### Point defects in crystals that contain selenium: substitution energy and distance to the site's neighbours

Below are substitution energy and distance to the site's neighbours for 17 point defects in crystals that contain selenium, as obtained from calculations with PET-OMat-S+D3(BJ) in UPET 0.3.1.

\begin{tabular}{lrrrr}
\hline
crystal & crystal structure & defect & substitution energy (eV) & mean distance to neighbours (Å) \\
\hline
Sn3Se4S2 & P3m1 & Hf-doped, cell of 36 atoms & -2.416 & 2.681 \\
Sn2SeS3 & P3m1 & Al-doped, cell of 24 atoms & -0.675 & 2.479 \\
W2Mo2Se5S3 & P3m1 & Sc-doped, cell of 36 atoms & -0.660 & 2.602 \\
Sb2Te2Se & R3m & Ge-doped, cell of 35 atoms & -0.023 & 2.904 \\
GeSnSe3S & P3m1 & Bi-doped, cell of 24 atoms & 0.176 & 2.843 \\
Al3Tl3TeSe5 & Cm & Ti-doped, cell of 36 atoms & 0.527 & 2.571 \\
Ga3InSe3S & P3m1 & Sn-doped, +2\% biaxial strain in the (0001) plane, cell of 32 atoms & 0.527 & 2.638 \\
MoSeS & Pm & I-doped, cell of 24 atoms & 0.838 & 2.725 \\
Ga2SeS & P-6m2 & Cd-doped, cell of 32 atoms & 1.204 & 2.595 \\
SnSe2 & CdI2 type & P-doped, cell of 27 atoms & 1.454 & 2.634 \\
CdSe & zinc blende & Ag-doped, cell of 32 atoms & 1.460 & 2.612 \\
Ga2TeSe & R3m & Bi-doped, −1.2\% biaxial strain in the (0001) plane, cell of 28 atoms & 1.515 & 2.715 \\
HfSeS & P3m1 & Ta-doped, cell of 27 atoms & 1.902 & 2.541 \\
Al2SeS & P-6m2 & P-doped, cell of 32 atoms & 2.043 & 2.322 \\
GaSe & P-6m2 & W-doped, cell of 32 atoms & 3.754 & 2.446 \\
SrMgSe2 & R-3m & Ag-doped, −1.5\% biaxial strain in the (0001) plane, cell of 28 atoms & 4.253 & 2.955 \\
WMo3Se4S4 & P3m1 & Sb-doped, cell of 36 atoms & 4.688 & 2.739 \\
\hline
\end{tabular}

Of all entries, Ag-doped SrMgSe2 shows the largest distance to the site's neighbours (2.955 Å) and P-doped Al2SeS the smallest (2.322 Å). Substitution energy and distance to the site's neighbours show no consistent connection in these data.

The energies below are for neutral defects and assume that atoms are exchanged with the pure elements.